### Crystals that contain rhodium: calculated Grüneisen parameter, density and Debye temperature

Listed below are 16 crystals that contain rhodium together with their Grüneisen parameter, density and Debye temperature. These values were obtained from PET-OMAD-S calculations in UPET.

| crystal | structure | Grüneisen parameter at 300 K | density (g/cm³) | elastic Debye temperature (K) |
|---|---|---|---|---|
| In2Cu3RhO6 | C2/m | 1.13 | 6.624 | 338.5 |
| KRh2P2 | I4/mmm | 1.18 | 5.250 | 325.0 |
| Nb3Rh | Pm-3n | 1.70 | 9.497 | 361.9 |
| ScAlRh2 | P4/mmm | 1.74 | 7.930 | 426.4 |
| Al3Co2Rh | P-3m1 | 1.75 | 7.003 | 544.2 |
| ScRh | CsCl type | 1.76 | 7.612 | 340.1 |
| MgRh | CsCl type | 1.78 | 7.221 | 399.5 |
| Be2AlRh3 | P-3m1 | 1.83 | 8.580 | 500.1 |
| BeAl2Rh3 | P-3m1 | 1.84 | 8.362 | 496.2 |
| Sc2AgRh | P4/mmm | 1.94 | 7.117 | 311.2 |
| ScRh3 | Cu3Au type | 2.07 | 10.143 | 389.4 |
| TaRh3 | Cu3Au type | 2.11 | 14.323 | 444.5 |
| NbRh3 | Cu3Au type | 2.33 | 11.744 | 480.9 |
| VRh3 | Cu3Au type | 2.39 | 11.299 | 528.6 |
| Pd3Rh | Cu3Au type | 2.47 | 12.282 | 332.4 |
| Ag3Rh | Cu3Au type | 2.56 | 11.208 | 238.0 |

As a rule, though not without exceptions, the crystals with the larger Grüneisen parameter are also those with the higher density. The tendency is not followed by Sc2AgRh and Nb3Rh. Here Sc2AgRh has the larger Grüneisen parameter, 1.94 compared with 1.70, while its density of 7.117 g/cm³ is lower than the value of 9.497 g/cm³ for Nb3Rh. Of the crystals in the table, Ag3Rh has the largest Grüneisen parameter, at 2.56, and In2Cu3RhO6 has the smallest, at 1.13. A monotonic decrease in Grüneisen parameter is seen down the group in the series VRh3 2.39, NbRh3 2.33, TaRh3 2.11. A close match in Grüneisen parameter does not imply a close match in density. The Grüneisen parameter of ScRh3 is 2.07 and that of TaRh3 is 2.11, while the corresponding densities are 10.143 g/cm³ and 14.323 g/cm³.